Results: band gap, elastic constant C13 and mean nearest-neighbour distance of crystals that contain indium

The values of band gap, elastic constant C13 and mean nearest-neighbour distance shown here for 12 crystals that contain indium come from PBE calculations carried out in GPAW 26.7.0.

```
crystal	structure	band gap (eV)	C13 (GPa)	mean nearest-neighbour distance (Å)
AlInS3	R3c	1.39	46	2.4449
AlIn2P3	I-4m2	1.17	51	2.4852
InTlTe2	I4/mcm	0.54	11	3.0505
AlIn2As2P	I-4m2	0.47	45	2.5400
Sc3InN4	P4/mmm	0.37	115	2.2405
GaInS3	R32	0.17	48	2.5111
BeInP	P4/nmm	0.00	14	2.4965
AlInBAs3	P3m1	0.00	38	2.3302
AlIn2SbAs2	I-4m2	0.00	38	2.6307
InN	wurtzite	0.00	77	2.1787
YInN2	P4/mmm	0.00	94	2.4067
Al2InAs2N	I-4m2	0.00	60	2.2786
```

A higher elastic constant C13 tends to go with a smaller mean nearest-neighbour distance, although not in every case. Comparing GaInS3 and AlInBAs3 shows an exception. The elastic constant C13 is higher for GaInS3 (48 GPa) than for AlInBAs3 (38 GPa). The mean nearest-neighbour distance, however, is larger for GaInS3 (2.5111 Å) than for AlInBAs3 (2.3302 Å).

The 4 crystals that contain nitrogen have a mean elastic constant C13 of 86 GPa, compared with 36 GPa for the rest. Of all the entries, Sc3InN4 comes out with the highest elastic constant C13 (115 GPa) and InTlTe2 with the lowest elastic constant C13 (11 GPa).